I ran vdW-DF-cx calculations in SIESTA 5.4.2 for 9 crystals of four elements, and the table gives their effective hole mass, effective electron mass and band gap. I took the structures from an earlier relaxation with PBEsol. The mean atomic mass in the table is not a result of the calculations. It follows from the formula of each crystal.

| crystal | structure | mean atomic mass (u) | hole mass (mₑ) | electron mass (mₑ) | band gap (eV) |
|---|---|---|---|---|---|
| CdPbSeS | R3m | 107.7 | 0.467 | 0.206 | 0.59 |
| CaAsCN | R3m | 35.3 | 0.374 | 1.404 | 1.23 |
| CaPCN | R3m | 24.3 | 0.439 | 1.091 | 1.41 |
| YSc2GaN4 | C2/m | 38.1 | 0.263 | 0.228 | 0.42 |
| AlGa2In3N6 | P31m | 49.6 | 0.274 | 0.101 | 0.66 |
| AlGa2In3P6 | P31m | 58.1 | 0.243 | 0.144 | 1.08 |
| Sc2Al2InN5 | R3m | 32.9 | 0.751 | 0.575 | 1.23 |
| MgZn2CdO4 | Amm2 | 41.4 | 0.532 | 0.185 | 0.79 |
| Sc4InBN6 | Cm | 32.5 | 0.651 | 0.636 | 1.22 |

Crystals with a larger band gap mostly have a lower mean atomic mass. The tendency does not hold for AlGa2In3P6 and YSc2GaN4. With 1.08 eV against 0.42 eV, AlGa2In3P6 has the larger band gap, but its mean atomic mass, 58.1 u, is higher than that of YSc2GaN4, 38.1 u. I note that some of these crystals exist only on paper, and the calculations do not tell whether they can be made.